# Table of mean nearest-neighbour distance and density: crystals of space group P2_1 that contain phosphorus

For this sheet I ran PBEsol calculations in VASP on 12 crystals of space group P2_1 that contain phosphorus. The table gives the resulting mean nearest-neighbour distance and density. The column of mean atomic mass needs no calculation, since the formula determines it.

```
crystal       mean nearest-neighbour distance (Å)  mean atomic mass (u)  density (g/cm³)
Mg2AlInP2O10                               1.6665                 25.77              3.2
Cu3PS4                                     2.1500                 43.73              4.2
InCo2P                                     2.2263                 65.91              8.1
Si2PN3                                     1.6514                 21.53              3.4
Sn2PN3                                     1.7717                 51.74              6.3
Pt2Bi3P                                    2.5711                174.68             12.8
InFe2P                                     2.2726                 64.37              7.9
GaRu2P                                     2.3405                 75.71              9.3
CsPH2O4                                    1.4596                 28.74              3.3
SiGeP2O                                    1.9268                 35.73              3.2
Ge2PN3                                     1.6727                 36.38              5.1
W2Mo2BP                                    2.2656                100.23             12.0
```

In most cases, the crystal with the larger mean nearest-neighbour distance also has the higher mean atomic mass. Not every pair follows this. For Mg2AlInP2O10 the mean nearest-neighbour distance is 1.6665 Å and for CsPH2O4 it is 1.4596 Å, so Mg2AlInP2O10 has the larger mean nearest-neighbour distance, yet the mean atomic mass of Mg2AlInP2O10, 25.77 u, is lower than that of CsPH2O4, 28.74 u.